The defect formation energy, outward shift of the neighbours and maximum shift of a host atom of carbon vacancies from calculation

The defect formation energy, outward shift of the neighbours and maximum shift of a host atom reported here for 13 carbon vacancies are calculated values. I obtained them with PET-MAD-S 1.6, as implemented in UPET 0.3.1, and list them in the table.

```
crystal  crystal structure                                                               defect  defect formation energy (eV)  mean outward shift of neighbours (Å)  max. shift of a host atom (Å)
W2C                  P-31m                            C vacancy (site 1 of 2), cell of 26 atoms                         0.953                                   0.0                          0.034
ZrTa2C3              P-3m1                           C vacancy (next to 6 Ta), cell of 23 atoms                         0.955                                   0.1                          0.066
HfC              rock salt                                          C vacancy, cell of 31 atoms                         1.394                                   0.1                          0.103
Ta4C3                  R3m                            C vacancy (site 3 of 3), cell of 27 atoms                         0.688                                   0.0                          0.107
TiC                   R-3m   C vacancy, +3% biaxial strain in the (111) plane, cell of 31 atoms                         0.637                                   0.1                          0.128
TiSiC2                 R3m                  C vacancy (next to 3 Si and 1 Ti), cell of 63 atoms                         1.644                                   0.1                          0.185
WSiC2                 P3m1                   C vacancy (next to 1 Si and 3 W), cell of 31 atoms                         0.612                                  -0.2                          0.200
NbSiC2              P6_3mc                            C vacancy (4-fold site), cell of 31 atoms                         0.597                                  -0.2                          0.209
TaSiC2                P3m1                  C vacancy (next to 3 Si and 1 Ta), cell of 35 atoms                         1.874                                  -0.1                          0.482
GeSn3C2              I-4m2                                          C vacancy, cell of 29 atoms                        -0.950                                   0.0                          0.573
Si3C                  Fmm2                                          C vacancy, cell of 31 atoms                         0.951                                  -0.2                          1.332
Ge7C                  P3m1                                          C vacancy, cell of 31 atoms                        -1.359                                  -0.2                          1.431
Si2GeC                P3m1  C vacancy, +2% biaxial strain in the (0001) plane, cell of 35 atoms                        -0.071                                  -0.3                          1.528
```

The outward shift of the neighbours and the maximum shift of a host atom broadly run against each other in this table. A larger outward shift of the neighbours usually comes with a smaller maximum shift of a host atom. This does not hold for the C vacancy in TiC and the C vacancy in W2C. Although the C vacancy in TiC has the larger outward shift of the neighbours (0.1 Å against 0.0 Å), its maximum shift of a host atom (0.128 Å) is larger than that of the C vacancy in W2C (0.034 Å). Of the crystals in the table, 3 contain germanium. Their maximum shift of a host atom averages 1.177 Å, against 0.285 Å for all others.

Each defect is treated as neutral, and atoms exchanged in forming it are referred to the pure elements.